The density of states near the Fermi level, change in volume per atom and distance to the site's neighbours of 13 point defects in crystals that contain platinum were determined by PBEsol calculations in the unnamed code and are presented below.

```
crystal      crystal structure                      defect  DOS within 0.4 eV of the Fermi level (states/eV per atom)  change in volume (%)  mean distance to neighbours (Å)
PtMo3                    Pm-3n  Nb-doped, cell of 32 atoms                                                      0.990                 0.449                             2.90
Pt2Bi3Sb                   R-3  Cd-doped, cell of 24 atoms                                                      0.416                 0.270                             2.85
AuPt                   WC type  Hg-doped, cell of 36 atoms                                                      0.554                 0.303                             2.84
In2Pt             antifluorite  Cd-doped, cell of 24 atoms                                                      0.405                -0.105                             2.79
AgPt3               Cu3Au type                    8.33% Ga                                                      0.808                -0.198                             2.77
Pt2WMo                    Pmm2  Mn-doped, cell of 32 atoms                                                      0.662                -0.441                             2.76
AuPt7                    Fm-3m  Ni-doped, cell of 32 atoms                                                      1.274                -0.742                             2.74
PdPt2                   I4/mmm  Ga-doped, cell of 27 atoms                                                      1.356                -0.288                             2.73
Pt2SiGe                 P2_1/m  As-doped, cell of 32 atoms                                                      0.281                 0.986                             2.70
Pt4Si3Ge                    Pm  Ga-doped, cell of 32 atoms                                                      0.246                 0.273                             2.67
PdPtSiGe                    Pm  Fe-doped, cell of 32 atoms                                                      0.274                -1.620                             2.61
Fe5Co2Ni2Pt               P4mm                      10% Au                                                      0.930                 2.369                             2.60
YPt2Ge2                   Cmme  As-doped, cell of 30 atoms                                                      0.508                 0.351                             2.52
```

The present results reveal no clear association between density of states near the Fermi level and distance to the site's neighbours. Crystals that contain germanium, 4 in number, show a mean distance to the site's neighbours of 2.62 Å, whereas the others show a mean of 2.78 Å. The largest distance to the site's neighbours in the table, 2.90 Å, belongs to Nb-doped PtMo3, and the smallest, 2.52 Å, to As-doped YPt2Ge2.